I calculated the formation energy and minimum direct gap of 8 crystals of three elements with PBE in ABINIT 10.8.3, and the table below lists the results.

```
crystal,structure,formation energy (eV/atom),minimum direct gap (eV)
Mg3ZnO4,Cm,-2.308,2.562
Ag2Si2O5,P2,-1.786,1.546
Li4SeS,R-3m,-1.308,3.556
MgPb3Se4,R-3m,-0.711,0.514
Ga2InN3,Imm2,-0.241,0.600
K2PtBr6,Fm-3m,-1.097,1.171
ZrSi5N8,R-3m,-0.802,1.581
ScInN2,P-3m1,-0.791,1.169
```

Where the minimum direct gap is larger, the formation energy is usually lower. The rule is not strict. One exception is Li4SeS: its minimum direct gap is larger than that of Mg3ZnO4 (3.556 eV against 2.562 eV), yet its formation energy is higher (−1.308 eV/atom against −2.308 eV/atom). The minimum direct gap of Li4SeS, 3.556 eV, is the largest minimum direct gap here, while that of MgPb3Se4, 0.514 eV, is the smallest minimum direct gap.